**Surface energy and mean nearest-neighbour distance of films with (001) faces**

This table covers 16 films with (001) faces. For each crystal it gives surface energy and mean nearest-neighbour distance. The values come from SevenNet-l3i5 calculations run in SevenNet.

```
crystal,crystal structure,film,surface energy (J/m²),mean nearest-neighbour distance (Å)
Mo(001),bcc,7.8 Å,3.52,2.679
Fe4B3(001),C2/c,7.4 Å,2.99,1.928
Zr2HfN3(001),Immm,19.4 Å,2.14,2.244
Pt2Mo(001),Immm,4.2 Å,2.13,2.669
CoNiB2(001),P2_1/m,5.3 Å,2.09,1.961
CoPt(001),P2/m,6.5 Å,2.00,2.570
MgTa2O6(001),P4_2/mnm,13.8 Å,1.94,1.939
NiSi(001),Pnma,11.2 Å,1.69,2.288
Al4Ni3(001),C2/m,13.6 Å,1.54,2.384
NbC(001),rock salt,4.5 Å,1.54,2.136
HfO2(001),rutile,6.4 Å,1.51,1.951
HfTiO4(001),P2/c,10.2 Å,1.03,1.955
PtGe(001),Pnma,9.2 Å,0.88,2.517
SiGeO4(001),P-42_1m,5.6 Å,0.75,1.704
TiO2(001),C2/m,18.8 Å,0.43,1.866
CrTe(001),rock salt,14.3 Å,0.40,2.752
```

The highest surface energy in the table is that of Mo(001), 3.52 J/m². The lowest is that of CrTe(001), 0.40 J/m². The surface energy does not follow the mean nearest-neighbour distance in any clear way here.